### Table of band gaps for crystals of three elements

The following 10 crystals of three elements are shown with band gaps. The calculations used rSCAN and were run in VASP 6.6.1. All calculations start from structures relaxed with PBEsol. The mean atomic mass needs no calculation. The formula alone fixes it.

| crystal | structure | mean atomic mass (u) | band gap (eV) |
|---|---|---|---|
| Zr3Hf2N5 | I4/mmm | 70.07 | 0.00 |
| TaCuS3 | Pnma | 68.14 | 0.52 |
| LaRu4As12 | Im-3 | 84.84 | 0.00 |
| AlIn3P4 | P3m1 | 61.92 | 1.58 |
| K2SnCl6 | P2_1/c | 45.51 | 3.34 |
| FeCuPt2 | P4/mmm | 127.39 | 0.00 |
| TaGe2Pb | P-4m2 | 133.35 | 0.00 |
| LiBiO3 | R-3c | 52.78 | 0.93 |
| FeCuBr4 | Cmmm | 73.17 | 0.00 |
| SrSbBr | Fdd2 | 96.43 | 0.32 |

The mean atomic mass and the band gap tend to run opposite. A higher mean atomic mass usually comes with a smaller band gap. This does not hold for SrSbBr and Zr3Hf2N5. SrSbBr has the higher mean atomic mass of the two, 96.43 u against 70.07 u. Its band gap of 0.32 eV is larger than the 0.00 eV of Zr3Hf2N5.